# Calculated ionisation energy and band gap, films with (110) faces

This data set holds 8 films with (110) faces with their ionisation energy and band gap, all calculated with PBEsol using Quantum ESPRESSO 7.5.

| crystal | crystal structure | film | ionisation energy (eV) | band gap (eV) |
|---|---|---|---|---|
| NbGaO4(110) | C2/m | 3.6 Å | 7.56 | 3.459 |
| ZnS(110) | zinc blende | 7.6 Å | 6.06 | 2.466 |
| ZrO2(110) | – | 7 Å, Zr at the surface | 5.90 | 3.245 |
| AgCl(110) | rock salt | 21.2 Å | 5.46 | 0.772 |
| ZrSiSeO3(110) | – | 9 Å, Se at the surface | 5.40 | 1.241 |
| CdTe(110) | – | 14 Å, Te at the surface | 5.22 | 1.216 |
| BAs(110) | zinc blende | 16.9 Å | 5.09 | 0.217 |
| Si(110) | diamond | 3.8 Å, H-capped | 5.09 | 2.053 |

A larger band gap tended to go with a higher ionisation energy in this table. An example that did not follow was Si(110) against AgCl(110). The band gap was 2.053 eV for Si(110) and 0.772 eV for AgCl(110), yet the ionisation energy of Si(110) (5.09 eV) was lower than that of AgCl(110) (5.46 eV).